## Crystals that contain caesium: formation energy, mean nearest-neighbour distance and band gap

The table below lists the calculated formation energy, mean nearest-neighbour distance and band gap of 17 crystals that contain caesium. All values were obtained with PBEsol in VASP.

```json
[
  {"crystal": "Cs3ScBr6", "structure": "Fm-3m", "formation energy (eV/atom)": -1.902, "mean nearest-neighbour distance (Å)": 3.011, "band gap (eV)": 3.37},
  {"crystal": "CsSnI2Br", "structure": "Pmmm", "formation energy (eV/atom)": -1.158, "mean nearest-neighbour distance (Å)": 3.232, "band gap (eV)": 1.34},
  {"crystal": "Cs2WBr6", "structure": "Fm-3m", "formation energy (eV/atom)": -1.216, "mean nearest-neighbour distance (Å)": 2.790, "band gap (eV)": 0.00},
  {"crystal": "CsK2Sb", "structure": "Heusler", "formation energy (eV/atom)": -0.416, "mean nearest-neighbour distance (Å)": 3.704, "band gap (eV)": 1.05},
  {"crystal": "CsNa3Cl4", "structure": "Pm-3m", "formation energy (eV/atom)": -1.722, "mean nearest-neighbour distance (Å)": 3.085, "band gap (eV)": 3.58},
  {"crystal": "Cs3RbH4", "structure": "Pm-3m", "formation energy (eV/atom)": -0.189, "mean nearest-neighbour distance (Å)": 3.098, "band gap (eV)": 1.58},
  {"crystal": "Cs3Sn2PbBr9", "structure": "P-3m1", "formation energy (eV/atom)": -1.373, "mean nearest-neighbour distance (Å)": 3.126, "band gap (eV)": 0.58},
  {"crystal": "CsLiNb2Se6", "structure": "R32", "formation energy (eV/atom)": -0.728, "mean nearest-neighbour distance (Å)": 2.622, "band gap (eV)": 0.00},
  {"crystal": "Cs4Sb3Cl3", "structure": "Cm", "formation energy (eV/atom)": -1.031, "mean nearest-neighbour distance (Å)": 3.137, "band gap (eV)": 0.00},
  {"crystal": "CsZn4Bi2As", "structure": "P4/mmm", "formation energy (eV/atom)": -0.094, "mean nearest-neighbour distance (Å)": 2.831, "band gap (eV)": 0.00},
  {"crystal": "Cs4Li2GaInCl12", "structure": "I4/mmm", "formation energy (eV/atom)": -1.641, "mean nearest-neighbour distance (Å)": 2.634, "band gap (eV)": 0.91},
  {"crystal": "Cs2Y2S3O", "structure": "Pm", "formation energy (eV/atom)": -2.069, "mean nearest-neighbour distance (Å)": 2.691, "band gap (eV)": 1.82},
  {"crystal": "Cs2LiLuCl6", "structure": "Fm-3m", "formation energy (eV/atom)": -2.175, "mean nearest-neighbour distance (Å)": 2.782, "band gap (eV)": 5.17},
  {"crystal": "CsRbCd8As6", "structure": "P2/m", "formation energy (eV/atom)": -0.209, "mean nearest-neighbour distance (Å)": 2.784, "band gap (eV)": 0.00},
  {"crystal": "Cs2AgPCl6", "structure": "Fm-3m", "formation energy (eV/atom)": -1.202, "mean nearest-neighbour distance (Å)": 2.675, "band gap (eV)": 0.69},
  {"crystal": "Cs8BrN2Cl", "structure": "F-43m", "formation energy (eV/atom)": -0.198, "mean nearest-neighbour distance (Å)": 2.887, "band gap (eV)": 0.00},
  {"crystal": "Cs2CdPbBr3Cl3", "structure": "R-3m", "formation energy (eV/atom)": -1.463, "mean nearest-neighbour distance (Å)": 2.923, "band gap (eV)": 1.97}
]
```

There is a general tendency for the band gap to be smaller in crystals whose formation energy is higher. Against this trend, Cs3RbH4 has a higher formation energy than Cs2WBr6 (-0.189 eV/atom versus -1.216 eV/atom), and still the band gap of Cs3RbH4 is larger: 1.58 eV against 0.00 eV.